Band gap and density across crystals of space group Imm2

Here we have 16 crystals of space group Imm2, and the table gives their band gap and density as we calculate them with r2SCAN in VASP 6.6.1.

| crystal | band gap (eV) | density (g/cm³) |
|---|---|---|
| SrSi6N8 | 3.7 | 3.474 |
| Zn3Se2S | 2.1 | 4.943 |
| Al2InAs3 | 1.6 | 4.438 |
| Al2InSbAs2 | 0.9 | 4.571 |
| GaB2As3 | 0.8 | 5.346 |
| Mn2PbTe2Se | 0.6 | 5.262 |
| GeSn | 0.0 | 5.509 |
| TiNbVN3 | 0.0 | 6.676 |
| KAlRu2O6 | 0.0 | 5.602 |
| ZrHfTa2NbC5 | 0.0 | 11.091 |
| NiPdIrSi6 | 0.0 | 6.636 |
| GeSb2Te2Se2 | 0.0 | 5.750 |
| GaAsTeS2 | 0.0 | 4.037 |
| NaLiAu2Ge2 | 0.0 | 8.313 |
| TaNbBi2 | 0.0 | 12.466 |
| ZrHfTi2NbN5 | 0.0 | 8.162 |

If we scan the density column, TaNbBi2 comes out on top and SrSi6N8 ends up at the bottom. If we compare any two crystals, the one with the higher density most often has the smaller band gap. Take GaB2As3 and GaAsTeS2. The density of GaB2As3 is higher, 5.346 g/cm³ against 4.037 g/cm³, but its band gap, 0.8 eV, is larger than that of GaAsTeS2, 0.0 eV. Group the 4 crystals that contain niobium together, and their mean density comes to 9.599 g/cm³. The rest come to 5.323 g/cm³.